Results for crystals of space group Fm-3m that contain oxygen: maximum atomic spin moment, degree of spin polarisation near the Fermi level and density of states near the Fermi level

The table below lists the maximum atomic spin moment, degree of spin polarisation near the Fermi level and density of states near the Fermi level of 10 crystals of space group Fm-3m that contain oxygen, all calculated with PBE in SIESTA 5.4.2.

| crystal | max. spin moment of an atom (μB) | degree of spin polarisation (%) | DOS within 0.2 eV of the Fermi level (states/eV per atom) |
|---|---|---|---|
| Ba2FeMoO6 | 3.77 | 100.0 | 0.208 |
| La2TiFeO6 | 3.58 | 100.0 | 0.269 |
| La2MnFeO6 | 3.39 | 99.6 | 0.255 |
| Ca2ZrFeO6 | 1.72 | 100.0 | 0.338 |
| Ba2RuSnO6 | 1.57 | 79.7 | 0.470 |
| KHf2TiO6 | 1.41 | 95.3 | 0.375 |
| Ba2ZrRuO6 | 1.35 | 97.2 | 0.265 |
| BaSrRu2O6 | 1.21 | 4.2 | 0.508 |
| Ba2NaRuO6 | 0.38 | 44.2 | 0.503 |
| Ba2NaOsO6 | 0.32 | 36.8 | 0.498 |

There is a rough trend that the degree of spin polarisation near the Fermi level is lower where the density of states near the Fermi level is higher. The trend breaks for La2TiFeO6 and La2MnFeO6. La2TiFeO6 has a density of states near the Fermi level of 0.269 states/eV per atom and La2MnFeO6 one of 0.255 states/eV per atom, yet the degree of spin polarisation near the Fermi level is 100.0 % for La2TiFeO6 and 99.6 % for La2MnFeO6, so higher for La2TiFeO6.

In terms of density of states near the Fermi level, Ba2FeMoO6 sits at the low end with 0.208 states/eV per atom and BaSrRu2O6 at the high end with 0.508 states/eV per atom. With a density of states near the Fermi level of 0.508 states/eV per atom for BaSrRu2O6 and 0.503 states/eV per atom for Ba2NaRuO6, the two are almost equal there, yet the degree of spin polarisation near the Fermi level is 4.2 % against 44.2 %. The mean density of states near the Fermi level is 0.268 states/eV per atom for the 4 crystals that contain iron and 0.436 states/eV per atom for all other crystals in the table.